Volume per atom and minimum direct gap of crystals of four elements

We use VASP with r2SCAN+rVV10 to calculate the volume per atom and minimum direct gap of 14 crystals of four elements. The table shows the results.

| crystal | structure | volume per atom (Å³) | minimum direct gap (eV) |
|---|---|---|---|
| GaIn7TeSe7 | P3m1 | 29.6 | 0.556 |
| CdHgSeS | P3m1 | 27.2 | 0.198 |
| ZrHf3Te2Se6 | Pm | 27.0 | 0.260 |
| ZrHfSe2S2 | P-3m1 | 24.0 | 1.033 |
| Ga2In2AsP3 | Pm | 23.4 | 0.669 |
| Au3AsSeS2 | Cm | 22.5 | 1.228 |
| PtSnSe2S2 | Pm | 22.3 | 1.331 |
| CdHgC2S6 | R-3 | 20.2 | 1.312 |
| HfAlIrRu | F-43m | 15.1 | 0.256 |
| LiTlGeF6 | F-43m | 13.9 | 5.167 |
| SnPHO3 | Cc | 13.8 | 3.975 |
| LaTiNO2 | I2_12_12_1 | 12.2 | 1.660 |
| MgHgW2O8 | P2 | 12.0 | 2.987 |
| MgZnW2O8 | P2 | 10.9 | 3.537 |

LiTlGeF6 has the largest minimum direct gap in the table (5.167 eV), and CdHgSeS has the smallest minimum direct gap (0.198 eV). As a rule, the table shows a smaller minimum direct gap for crystals whose volume per atom is larger. The trend breaks for ZrHfSe2S2 and HfAlIrRu. Although the volume per atom of ZrHfSe2S2 is larger (24.0 Å³, compared with 15.1 Å³ for HfAlIrRu), the minimum direct gap of ZrHfSe2S2 is larger (1.033 eV, compared with 0.256 eV). If we split the table, the 4 crystals that contain oxygen reach a mean minimum direct gap of 3.040 eV, and the rest reach 1.201 eV.